# Crystals that contain strontium: formation energy, mean nearest-neighbour distance and band gap

For 10 crystals that contain strontium we calculated the formation energy, mean nearest-neighbour distance and band gap with PBE, using the unnamed code, and the results are collected in the following table. We list the mean atomic mass for reference. It is worked out from the formula, not from the calculations.

```
crystal               formation energy (eV/atom)  mean nearest-neighbour distance (Å)  band gap (eV)  mean atomic mass (u)
Sr4Cd4Pb3Te3 (Cm)                         −0.595                                3.109           0.00                   129
SrCa5 (C2/m)                               0.010                                3.936           0.00                    48
Sr2RuSnO6 (P4/mmm)                        −1.927                                2.169           0.00                    49
Sr2ZrTiO6 (Pmm2)                          −3.180                                2.087           2.56                    41
SrMnBiAs (I4/mmm)                         −0.566                                2.916           0.00                   107
SrSn2PbO6 (P4mm)                          −1.737                                2.180           0.98                    63
SrLi2Ta2Se7 (I4/mmm)                      −0.892                                2.626           0.00                    85
Sr2HfNbO6 (P4/mmm)                        −3.026                                2.210           0.00                    54
SrZr3Pb2O9 (P4/mmm)                       −2.697                                2.259           2.66                    61
BaSrPt2Sb6 (Amm2)                         −0.533                                2.874           0.00                   135
```

Of the crystals in the table, SrCa5 has the largest mean nearest-neighbour distance, at 3.936 Å, and Sr2ZrTiO6 has the smallest mean nearest-neighbour distance, at 2.087 Å. The mean nearest-neighbour distance and the formation energy mostly rise together here. The tendency does not hold everywhere. Compare Sr4Cd4Pb3Te3 and BaSrPt2Sb6: the mean nearest-neighbour distance is 3.109 Å for Sr4Cd4Pb3Te3 and 2.874 Å for BaSrPt2Sb6, while the formation energy is −0.595 eV/atom for Sr4Cd4Pb3Te3 and −0.533 eV/atom for BaSrPt2Sb6, so the formation energy of Sr4Cd4Pb3Te3 is lower. Likewise, Sr2HfNbO6 has a larger mean nearest-neighbour distance than Sr2RuSnO6 (2.210 Å and 2.169 Å, respectively), while its formation energy is lower (−3.026 eV/atom against −1.927 eV/atom). SrSn2PbO6 and Sr2HfNbO6 have nearly the same mean nearest-neighbour distance (2.180 Å and 2.210 Å) but clearly different formation energies: −1.737 eV/atom and −3.026 eV/atom. As is usual for PBE, the calculated band gaps are expected to be somewhat smaller than measured ones. Calculations of this kind do not show whether all of these crystals can actually be made, and some of them exist only on paper.